For 7 crystals of space group I4/mmm, the density of states near the Fermi level, formation energy and mean nearest-neighbour distance were calculated with PBEsol using VASP, and the results are gathered in the following table.

| crystal | DOS within 0.2 eV of the Fermi level (states/eV per atom) | formation energy (eV/atom) | mean nearest-neighbour distance (Å) |
|---|---|---|---|
| GaIn2 | 0.397 | 0.027 | 3.082 |
| Ti3Ru4 | 1.028 | -0.240 | 2.562 |
| LiPt8 | 1.010 | -0.171 | 2.687 |
| Cr2Al | 0.854 | -0.121 | 2.434 |
| Zr2Nb3N5 | 0.407 | -1.504 | 2.187 |
| AlHg3 | 0.333 | 0.096 | 2.982 |
| Ta2Al3 | 0.760 | -0.131 | 2.800 |

The formation energy and the mean nearest-neighbour distance broadly move together in this set, so that crystals with a higher formation energy mostly show a larger mean nearest-neighbour distance as well. Cr2Al runs against this tendency: its formation energy of -0.121 eV/atom is higher than that of LiPt8 (-0.171 eV/atom), yet its mean nearest-neighbour distance, 2.434 Å, is smaller than the 2.687 Å found for LiPt8. Of all the crystals listed, GaIn2 shows the largest mean nearest-neighbour distance (3.082 Å), while the smallest mean nearest-neighbour distance belongs to Zr2Nb3N5 (2.187 Å).